## Computed distance to the site's neighbours and change in volume per atom for a set of point defects in crystals that contain arsenic

The table below gives the distance to the site's neighbours and change in volume per atom of 15 point defects in crystals that contain arsenic, as calculated with PBE in VASP.

| crystal | crystal structure | defect | mean distance to neighbours (Å) | change in volume (%) |
|---|---|---|---|---|
| LaNi2As2 | P4/nmm | 25% Si | 2.415 | -1.118 |
| AlTlAsP | P3m1 | 12.5% Sn | 2.748 | 1.123 |
| PtAs2 | Pa-3 | Pd-doped, cell of 24 atoms | 2.530 | 0.218 |
| Al4AsP3 | R3m | Sn-doped, cell of 32 atoms | 2.599 | 1.656 |
| Al3Ga3AsN5 | Cm | 11.1% Zn | 2.063 | -0.419 |
| Al3Ga3As5P | P3m1 | 20% Sn | 2.703 | 4.017 |
| SrMg2As2 | P-3m1 | 16.7% In, −3% biaxial strain in the (0001) plane | 2.742 | 0.817 |
| Ta2AsP | Imm2 | 20% Se | 2.620 | 1.071 |
| In4As3P | P-43m | Ge-doped, cell of 32 atoms | 2.650 | 0.781 |
| AlInAsP | Pmm2 | 12.5% S | 2.567 | -0.239 |
| Al2AsP | Pm | 8.33% S | 2.481 | -0.345 |
| Ga3SbAsP | P3m1 | Cd-doped, cell of 24 atoms | 2.591 | 0.926 |
| AlGa2As2N | Imm2 | Bi-doped, cell of 30 atoms | 2.636 | 2.417 |
| Al2Ga3As5 | R3m | 6.67% Sn | 2.604 | 1.592 |
| SbAs2Te3 | P3m1 | I-doped, cell of 36 atoms | 3.243 | 1.268 |

The change in volume per atom generally increases with the distance to the site's neighbours. Where the distance to the site's neighbours is larger, the change in volume per atom is for the most part larger too. Compare SrMg2As2 with 16.7% In and Sn-doped Al4AsP3: the distance to the site's neighbours is larger for SrMg2As2 with 16.7% In (2.742 Å against 2.599 Å), whereas the change in volume per atom of SrMg2As2 with 16.7% In is smaller (0.817 % against 1.656 %). This does not follow the tendency. The distance to the site's neighbours ranges from 2.063 Å for Al3Ga3AsN5 with 11.1% Zn to 3.243 Å for I-doped SbAs2Te3.